**Calculated net spin moment per atom and density of crystals that contain phosphorus**

Calculated with rev-vdW-DF2 in VASP 6.6.1, the net spin moment per atom and density of 6 crystals that contain phosphorus are collected in the table below.

```
crystal,net moment per atom (μB),density (g/cm³)
FeP (Pnma),0.000,6.399
NiSnP2Se6 (C2),0.168,4.904
Cr2PCl (P4mm),0.000,4.203
Cr2PCl (R3m),2.000,3.691
CrCuP2S6 (C2),0.300,3.261
LiCoPO4 (I-4),0.429,3.205
```

As a general tendency, a larger net spin moment per atom goes with a lower density in this table. One exception: NiSnP2Se6 has the larger net spin moment per atom (0.168 μB against 0.000 μB for Cr2PCl (P4mm)), yet its density (4.904 g/cm³) is higher than that of Cr2PCl (P4mm) (4.203 g/cm³). For the 3 entries that contain chromium, the mean density comes to 3.718 g/cm³. For the rest it is 4.836 g/cm³.